## Band gaps in crystals that contain scandium

I ran revPBE calculations in FLEUR MaX-R8.1 for 15 crystals that contain scandium, and the table collects the resulting band gaps. I used crystal structures that had already been relaxed with r2SCAN. No calculation lies behind the mean atomic mass. The formula fixes it.

| crystal | band gap (eV) | mean atomic mass (u) |
|---|---|---|
| Sc2O3 (R-3c) | 4.23 | 27.58 |
| La2ScAlO6 (C2/m) | 4.04 | 44.58 |
| ScNbPb2O6 (P4/mmm) | 1.50 | 64.83 |
| Ca2ScNbO6 (P4/mmm) | 1.46 | 31.40 |
| YScInN3 (Imm2) | 1.23 | 48.45 |
| Mg2ScNbO6 (P4/mmm) | 1.17 | 28.25 |
| YScGaN3 (Imm2) | 0.97 | 40.93 |
| Ba2ScNbO6 (P4/mmm) | 0.64 | 50.85 |
| YScAlN3 (Imm2) | 0.59 | 33.81 |
| ScAuC (P6_3mc) | 0.42 | 84.65 |
| ScTaS2 (P-6m2) | 0.00 | 72.51 |
| ScAlAu (P6_3mc) | 0.00 | 89.64 |
| ScAuGe (P6_3mc) | 0.00 | 104.85 |
| ScGaAu (P6_3mc) | 0.00 | 103.88 |
| ScAl2InAs4 (P4/mmm) | 0.00 | 64.18 |

I see a general tendency for the mean atomic mass to be lower when the band gap is larger. It is a tendency, not a law. The rule does not hold for ScNbPb2O6 compared with YScAlN3. Its band gap is larger (1.50 eV versus 0.59 eV), but its mean atomic mass is higher (64.83 u versus 33.81 u). Here only one element changes, going down a group, and the band gap climbs at each step: YScAlN3 0.59 eV, YScGaN3 0.97 eV, YScInN3 1.23 eV. As is usual for revPBE, the calculated band gaps are expected to be smaller than measured ones.